The table below lists the density and volume per atom of 11 crystals of space group P3, as calculated with PET-OMAD-S in UPET 0.3.1. It should be kept in mind that the mean atomic mass follows from the composition and was not calculated.

| crystal | mean atomic mass (u) | density (g/cm³) | volume per atom (Å³) |
|---|---|---|---|
| Hf4Ta5MoSi6 | 118 | 11.9 | 16.4 |
| La3Ga2TlPb3 | 154 | 9.2 | 27.6 |
| Cd6Te4SeS | 108 | 5.7 | 31.5 |
| Si5Ge7 | 54 | 4.2 | 21.5 |
| BaNa2MgPNO8 | 27 | 3.8 | 11.8 |
| WSi2GeO8 | 37 | 3.3 | 18.5 |
| Si3C | 24 | 2.7 | 14.6 |
| Si3SnO8 | 28 | 2.6 | 17.6 |
| ZrSi2GeO8 | 29 | 2.6 | 18.8 |
| Si3GeO8 | 24 | 2.4 | 16.3 |
| TiSi2GeO8 | 25 | 2.4 | 17.9 |

For the 6 crystals in the table that contain oxygen, the mean density amounts to 2.9 g/cm³. The remaining crystals average 6.7 g/cm³. A tendency is apparent: where the mean atomic mass is higher, the density is usually higher as well. The tendency is not followed by ZrSi2GeO8 and BaNa2MgPNO8. Here ZrSi2GeO8 has the higher mean atomic mass, 29 u compared with 27 u, while its density of 2.6 g/cm³ is lower than the value of 3.8 g/cm³ for BaNa2MgPNO8. Although the atoms of ZrSi2GeO8 are heavier, its density is lower than that of BaNa2MgPNO8. This follows from the larger volume per atom: 18.8 Å³ for ZrSi2GeO8 and 11.8 Å³ for BaNa2MgPNO8.